The following table holds calculated values of the volume per atom, formation energy and maximum zone-centre phonon frequency without LO shift for 8 crystals that contain palladium. The calculations were done with PET-OMat-S in UPET. Whether all of these crystals can actually be made is not shown by such calculations, and some exist only on paper.

| crystal | structure | volume per atom (Å³) | formation energy (eV/atom) | max. phonon at Γ, no LO shift (cm⁻¹) |
|---|---|---|---|---|
| Fe2NiPdPt2 | Cm | 13.1 | -0.1654 | 254.23 |
| Pd3Si2 | P-6m2 | 15.8 | -0.3844 | 397.85 |
| CoPdSi2 | P2_1/m | 13.4 | -0.5291 | 398.79 |
| Ni3PdSi2Sn2 | Pm | 15.6 | -0.3636 | 350.94 |
| NiPd | CsCl type | 13.2 | 0.0641 | 209.05 |
| CoNi2Pd | F-43m | 12.2 | 0.1561 | 225.96 |
| Au3Pd3Sn2 | Amm2 | 17.9 | -0.2730 | 157.39 |
| Pd5PtSiGe2 | Pm | 15.2 | -0.5606 | 322.65 |

A tendency can be seen for the formation energy to be lower where the maximum zone-centre phonon frequency without LO shift is higher. This does not hold for Pd3Si2 and Pd5PtSiGe2. The maximum zone-centre phonon frequency without LO shift of Pd3Si2 is higher (397.85 cm⁻¹ against 322.65 cm⁻¹), but its formation energy is higher, at -0.3844 eV/atom against -0.5606 eV/atom. The mean maximum zone-centre phonon frequency without LO shift is 367.56 cm⁻¹ among the 4 crystals that contain silicon and 211.66 cm⁻¹ among the others.